# Calculated gap between filled and empty levels and distance to the site's neighbours for point defects in crystals that contain fluorine

This table covers gap between filled and empty levels and distance to the site's neighbours for 17 point defects in crystals that contain fluorine. The numbers come from calculations. They were run in the unnamed code with r2SCAN.

| crystal | crystal structure | defect | gap between filled and empty levels (eV) | mean distance to neighbours (Å) |
|---|---|---|---|---|
| InF3 | R-3c | 25% Sn | 0.00 | 2.089 |
| MgCrF6 | R-3 | Fe-doped, cell of 32 atoms | 0.00 | 1.850 |
| Y4As3F3 | P2/m | 8.33% O | 0.00 | 1.988 |
| ZnSnF6 | R-3 | In-doped, cell of 32 atoms | 0.00 | 2.071 |
| BaAgSeF | P4/nmm | Rb-doped, cell of 32 atoms | 0.00 | 2.794 |
| Cs3RbF4 | Pm-3m | Ba-doped, cell of 32 atoms | 0.00 | 2.619 |
| RbMgF3 | cubic perovskite | 25% Sr | 0.00 | 2.790 |
| KNaMg2F6 | P4/mmm | 8.33% O | 0.00 | 1.994 |
| SrCuSeF | P4/nmm | 12.5% Na | 0.00 | 2.332 |
| MnF2 | P4_2/mnm | Ga-doped, cell of 24 atoms | 0.17 | 2.137 |
| SrCa2F6 | I4/mmm | 10% In | 0.74 | 2.431 |
| MgInAg2F7 | Imma | Tl-doped, cell of 44 atoms | 1.46 | 2.175 |
| MnNiF6 | R-3 | Ti-doped, cell of 32 atoms | 1.81 | 1.867 |
| Cs2YAgF6 | Fm-3m | Au-doped, cell of 40 atoms | 2.43 | 2.468 |
| KCaCO3F | P-6m2 | Rb-doped, cell of 28 atoms | 4.98 | 2.885 |
| LaLuF6 | P2/m | In-doped, cell of 32 atoms | 6.10 | 2.306 |
| BaMgF4 | Cmc2_1 | Zn-doped, cell of 24 atoms | 6.77 | 2.038 |

Sort the crystals by distance to the site's neighbours. The gap between filled and empty levels then shows no clear order. Compare In-doped ZnSnF6 with Zn-doped BaMgF4. The distance to the site's neighbours is almost equal, 2.071 Å against 2.038 Å. The gap between filled and empty levels is not: 0.00 eV against 6.77 eV. Among these crystals, Rb-doped KCaCO3F has the largest distance to the site's neighbours. Fe-doped MgCrF6 has the smallest one.